## Crystals of space group P-62m: lattice parameter c, density and mean nearest-neighbour distance

The table below lists the lattice parameter c, density and mean nearest-neighbour distance of 10 crystals of space group P-62m, all calculated with EAM in LAMMPS.

| crystal | c (Å) | density (g/cm³) | mean nearest-neighbour distance (Å) |
|---|---|---|---|
| TiAl5 | 4.7964 | 2.995 | 2.840 |
| Mg5Pb | 5.2377 | 3.847 | 3.206 |
| Ti5Al | 4.7149 | 4.250 | 2.895 |
| ZrTi5 | 4.8241 | 4.921 | 2.957 |
| Zr3Al3NiCu2 | 4.1733 | 6.057 | 2.596 |
| Ti5Ta | 4.7673 | 6.544 | 2.922 |
| FeCo5 | 4.0807 | 8.688 | 2.503 |
| AlAg5 | 4.7909 | 9.170 | 2.869 |
| Pd5Mo | 4.5952 | 11.321 | 2.773 |
| Pt5Mo | 4.6762 | 19.306 | 2.753 |

On the whole, the lattice parameter c is larger where the mean nearest-neighbour distance is larger. This is a tendency, not a strict law. One departure from the rule is found in Ti5Al, whose mean nearest-neighbour distance of 2.895 Å is larger than the 2.840 Å of TiAl5, while its lattice parameter c of 4.7149 Å is smaller than the 4.7964 Å of TiAl5.